Results for crystals of space group I-4: mean nearest-neighbour distance, band gap, formation energy and density

We calculated mean nearest-neighbour distance, band gap, formation energy and density for 10 crystals of space group I-4. The method was HSE06 and the program was the unnamed code. The results are collected in the table below.

```
crystal,mean nearest-neighbour distance (Å),band gap (eV),formation energy (eV/atom),density (g/cm³)
Cu2SiSnP4,2.293,0.0,-0.04,4.244
Be2GeSnAs4,2.324,1.3,-0.25,5.052
ZnCuAgSiTe4,2.595,1.0,-0.28,5.649
MgZnGe2As4,2.464,1.1,-0.29,4.670
InCu2BSe4,2.239,1.8,-0.39,5.673
ZnAlGaSiAs4,2.402,1.9,-0.41,4.558
GaInHgTe4,2.696,1.4,-0.42,6.225
Lu4GeSnTe2,2.822,0.8,-0.64,6.240
LiGa2AgSe4,2.468,2.3,-0.81,4.874
LiAl2AgSe4,2.452,3.1,-1.01,4.192
```

The highest formation energy in this set belongs to Cu2SiSnP4, and the lowest formation energy belongs to LiAl2AgSe4. Their values are -0.04 eV/atom and -1.01 eV/atom. Sorting the rows by formation energy reveals a pattern. Crystals whose formation energy is higher tend to have a band gap that is smaller, though not in every case. The tendency does not hold everywhere. Take Be2GeSnAs4 and Lu4GeSnTe2. The formation energy of Be2GeSnAs4 is -0.25 eV/atom and that of Lu4GeSnTe2 is -0.64 eV/atom, so Be2GeSnAs4 has the higher formation energy. Even so, the band gap of Be2GeSnAs4 is larger than that of Lu4GeSnTe2, 1.3 eV compared with 0.8 eV. Averaged over the 3 crystals that contain selenium, the formation energy is -0.74 eV/atom. Averaged over all other crystals, it is -0.33 eV/atom.

We should keep one limit in mind. These calculations cannot tell us whether every crystal here can actually be made, and some exist only on paper.